**Electronic permittivity, mean nearest-neighbour distance, band gap and static permittivity for crystals that contain oxygen**

The table lists the electronic permittivity, mean nearest-neighbour distance, band gap and static permittivity of 7 crystals that contain oxygen, calculated with PBEsol in VASP 6.6.1. Calculations with PBEsol usually give smaller band gaps than measurements do. Some of these crystals exist only on paper, and calculations of this kind do not show whether all of them can be made.

| crystal | electronic relative permittivity | mean nearest-neighbour distance (Å) | band gap (eV) | static relative permittivity |
|---|---|---|---|---|
| TiGeO4 (P2_1/c) | 6.218 | 1.901 | 1.45 | 197.96 |
| PbSbClO2 (Cmcm) | 5.958 | 2.387 | 1.79 | 26.42 |
| AlGaCu2O4 (P-3m1) | 5.787 | 1.875 | 1.37 | 9.96 |
| YPO4 (I4_1/amd) | 3.349 | 1.673 | 5.96 | 9.00 |
| CaCdC2O6 (R-3) | 3.080 | 1.500 | 3.54 | 9.35 |
| SiGe2SnO8 (C2) | 2.950 | 1.719 | 2.91 | 5.76 |
| LiAlGeO4 (I-4) | 2.856 | 1.802 | 3.98 | 5.93 |

The mean nearest-neighbour distance is largest for PbSbClO2 and smallest for CaCdC2O6, at 2.387 Å and 1.500 Å. Band gap and mean nearest-neighbour distance tend to run opposite ways: a larger band gap mostly means a smaller mean nearest-neighbour distance. PbSbClO2 and AlGaCu2O4 run against the tendency. PbSbClO2 has the larger band gap, 1.79 eV against 1.37 eV, yet the larger mean nearest-neighbour distance, 2.387 Å against 1.875 Å.